Computed effective electron mass and formation energy for crystals of space group Pmm2

The following table holds 11 crystals of space group Pmm2 together with their effective electron mass and formation energy, all calculated by me with r2SCAN in VASP.

| crystal | electron mass (mₑ) | formation energy (eV/atom) |
|---|---|---|
| Mg2ZnCdHg2Te6 | 0.098 | -0.589 |
| Zn4SeS3 | 0.178 | -0.943 |
| MgCdSeS | 0.199 | -1.160 |
| Cs2Cd2Br3Cl3 | 0.226 | -1.669 |
| Al3SbAsP | 0.271 | -0.499 |
| NaAlTeS | 0.275 | -1.019 |
| BaCaPI | 0.401 | -1.370 |
| RbYSO | 0.476 | -2.289 |
| KLuZr2O6 | 0.509 | -3.421 |
| BaSrZr2O6 | 0.515 | -3.625 |
| NbPb2BiO6 | 0.571 | -1.820 |

In most cases, the crystal with the larger effective electron mass has the lower formation energy. I note an exception in Al3SbAsP and Zn4SeS3: Al3SbAsP has the larger effective electron mass (0.271 mₑ, against 0.178 mₑ for Zn4SeS3), while its formation energy of -0.499 eV/atom is higher than the -0.943 eV/atom of Zn4SeS3. The 4 crystals that contain oxygen have a mean formation energy of -2.789 eV/atom. For the others the mean is -1.036 eV/atom.